### Calculated maximum shift of a host atom and defect formation energy for point defects in crystals that contain carbon

The table lists the maximum shift of a host atom and defect formation energy of 10 point defects in crystals that contain carbon, as calculated with PET-OMat-S in UPET.

| crystal | crystal structure | defect | max. shift of a host atom (Å) | defect formation energy (eV) |
|---|---|---|---|---|
| CaMgC4 | Cm | Mg interstitial, cell of 25 atoms | 0.88 | 1.064 |
| TaW2C3 | P-6m2 | W vacancy, cell of 23 atoms | 0.13 | 6.640 |
| Si3Ge2C | P3m1 | C-on-Ge antisite (site 1 of 2), cell of 24 atoms | 0.33 | 0.401 |
| TaNbCN | Amm2 | Nb vacancy (site 1 of 3), cell of 23 atoms | 0.16 | 1.232 |
| MoSi4C5 | P3m1 | Mo vacancy, cell of 39 atoms | 0.12 | 2.647 |
| Ge4SnC | P3m1 | Ge vacancy (next to 4 Ge), cell of 23 atoms | 1.90 | -0.101 |
| Si5GeC4 | Imm2 | H interstitial, cell of 31 atoms | 0.14 | 0.908 |
| Hf2Ti2CN3 | R-3m | C vacancy, cell of 31 atoms | 0.05 | 1.935 |
| SiC | P6_3mc | Cu interstitial, cell of 33 atoms | 0.11 | 5.022 |
| ScTaInC | P-6m2 | In vacancy (next to 6 In and 6 Ta), cell of 31 atoms | 0.06 | 2.205 |

The maximum shift of a host atom ranges from 0.05 Å for the C vacancy in Hf2Ti2CN3 to 1.90 Å for the Ge vacancy in Ge4SnC. The maximum shift of a host atom mostly decreases as the defect formation energy increases. The W vacancy in TaW2C3 does not follow this tendency. Compared with the C vacancy in Hf2Ti2CN3, it has the higher defect formation energy (6.640 eV against 1.935 eV), but the larger maximum shift of a host atom (0.13 Å against 0.05 Å). The 3 crystals that contain germanium have a mean maximum shift of a host atom of 0.79 Å, the others one of 0.22 Å. With atoms exchanged with the pure elements as reference, the energies of the neutral defects are given.